# Calculated band gaps of crystals of space group P-4m2 that contain sulfur

For 14 crystals of space group P-4m2 that contain sulfur, the band gaps were computed with PBEsol using GPAW, and the results are given in the table. Structural relaxation preceded the calculations and was carried out with PBE. The mean atomic mass is not a calculated result but follows directly from the chemical formula.

| crystal | band gap (eV) | mean atomic mass (u) |
|---|---|---|
| Hg2SeS | 0.0 | 128.05 |
| Hf3SnS8 | 0.0 | 75.89 |
| Nb3SnS8 | 0.0 | 54.49 |
| Hg2TeS | 0.0 | 140.21 |
| Zr2HfTiS8 | 0.3 | 55.44 |
| Cd2TeS | 0.3 | 96.12 |
| Pb2SeS | 0.4 | 131.36 |
| ZrHf3S8 | 0.6 | 73.60 |
| Zn2TeS | 0.8 | 72.60 |
| CdZnS2 | 1.2 | 60.48 |
| Zn2SeS | 1.4 | 60.45 |
| Be2TeS | 1.5 | 44.42 |
| Mg2TeS | 1.6 | 52.07 |
| Mg2SeS | 2.6 | 39.91 |

Across the table, the band gap is usually smaller where the mean atomic mass is higher. Against this tendency, the band gap of ZrHf3S8 is larger than that of Nb3SnS8, 0.6 eV as opposed to 0.0 eV, even though ZrHf3S8 has the higher mean atomic mass of the two (73.60 u as opposed to 54.49 u).

Similarly, Pb2SeS has a higher mean atomic mass than Hf3SnS8 (131.36 u and 75.89 u, respectively), whereas its band gap is larger, at 0.4 eV against 0.0 eV for Hf3SnS8. In the series Zn2TeS 0.8 eV, Cd2TeS 0.3 eV, Hg2TeS 0.0 eV, where one element is replaced by the next one down in the same group, the band gap falls at each step.